Results for crystals that contain titanium: shear modulus and elastic constant C33

I computed the shear modulus and elastic constant C33 for 8 crystals that contain titanium with MACE-MPA-0, using MACE, and collect the results in the following table.

```
crystal,structure,shear modulus (GPa),C33 (GPa)
Ti2TaN3,P-6m2,133,704
TiIr2Mo5,P-4m2,66,314
Hf5TiC2N4,P-3m1,159,444
Ba2LaTi3O8,P4/mmm,74,173
HfTi2NbN4,P4/mmm,125,480
TiTaO4,I-4m2,20,109
TiTaW2,P4/mmm,63,300
Ti3Co7Mo3,R3m,66,264
```

The shear modulus ranges from 20 GPa for TiTaO4 up to 159 GPa for Hf5TiC2N4. Crystals with a higher elastic constant C33 mostly have a higher shear modulus as well.

I note an exception in TiTaW2 and Ba2LaTi3O8: TiTaW2 has the higher elastic constant C33 (300 GPa, against 173 GPa for Ba2LaTi3O8), while its shear modulus of 63 GPa is lower than the 74 GPa of Ba2LaTi3O8. Of the crystals in the table, 3 contain nitrogen. Their mean shear modulus is 139 GPa, against 58 GPa for the remaining ones.